**Data brief: Young's modulus, elastic constant C44 and elastic constant C33 of crystals of three elements**

For 17 crystals of three elements, the Young's modulus, elastic constant C44 and elastic constant C33 were calculated with SevenNet-l3i5 using SevenNet. The results are tabulated below.

```
crystal            Young's modulus (GPa)  C44 (GPa)  C33 (GPa)
Hg4TeSe3 (P3m1)                     29.3       9.59       62.5
Pb2TeS (P4/mmm)                     50.9      10.91       97.2
Al3Cu3Rh2 (P-6m2)                   78.8      15.18      230.4
Cu9AuSn2 (P3m1)                     44.4      19.19      111.4
Ga3In4As7 (R3m)                     62.5      21.67       92.8
Al3SbAs2 (I-4m2)                    70.6      32.97       86.9
Mg3ZnSe4 (P4/mmm)                   85.6      36.14      105.6
Sc4S3O3 (R32)                       99.0      43.56      134.3
Si6SnC (P-42m)                      95.7      47.54      119.2
Co3Ni2Pd5 (P3m1)                   165.6      50.51      349.0
GaInN2 (P3m1)                      166.7      55.40      273.5
LiBiO3 (R-3c)                      136.6      63.49      133.8
HfMnO3 (R3c)                       183.4      75.38      220.1
Zr4CrN5 (I4/m)                     241.5      81.10      435.2
AlIn4N5 (R-3m)                     217.3      81.52      335.8
Co2PtIr (I-4m2)                    220.7     142.80      382.4
Zr4NbN5 (R-3m)                     297.9     143.38      360.2
```

Across the table, the Young's modulus ranged from 29.3 GPa for Hg4TeSe3 to 297.9 GPa for Zr4NbN5. A higher elastic constant C44 tended to go with a higher Young's modulus. Ga3In4As7 and Al3Cu3Rh2 went against this tendency. Ga3In4As7 had the higher elastic constant C44 (21.67 GPa against 15.18 GPa), yet its Young's modulus (62.5 GPa) was lower than that of Al3Cu3Rh2 (78.8 GPa). The mean Young's modulus was 230.8 GPa for the 4 crystals that contain nitrogen and 101.8 GPa for all other entries.